Here we compare 7 point defects in crystals that contain sulfur. We calculate their defect formation energy and density of states near the Fermi level with r2SCAN+D3(BJ), using VASP.

| crystal | crystal structure | defect | defect formation energy (eV) | DOS within 0.4 eV of the Fermi level (states/eV per atom) |
|---|---|---|---|---|
| SiGe2SnSe4S4 | Pm | Sn-on-S antisite (next to 2 Ge and 1 Si), cell of 24 atoms | 0.8 | 0.209 |
| TaMo3S8 | Pmm2 | O interstitial, cell of 25 atoms | -0.1 | 0.205 |
| HfNbS4 | P-3m1 | Li interstitial, cell of 25 atoms | -2.1 | 0.374 |
| ZrWMo2S8 | Pmm2 | S-on-Mo antisite (site 2 of 2), cell of 24 atoms | 5.7 | 0.363 |
| Pt2TeSe2S | P3m1 | Pt vacancy (next to 6 Se), cell of 23 atoms | 3.0 | 0.302 |
| TaWSe2S2 | P3m1 | S vacancy (next to 3 W), cell of 23 atoms | 4.0 | 0.377 |
| Hf4TiSe8S2 | P3m1 | Se vacancy (site 3 of 8), cell of 44 atoms | 4.1 | 0.211 |

Across the table, the defect formation energy and the density of states near the Fermi level vary without a clear pattern between them. The density of states near the Fermi level is highest for the S vacancy in TaWSe2S2 and lowest for the O interstitial in TaMo3S8: 0.377 states/eV per atom against 0.205 states/eV per atom.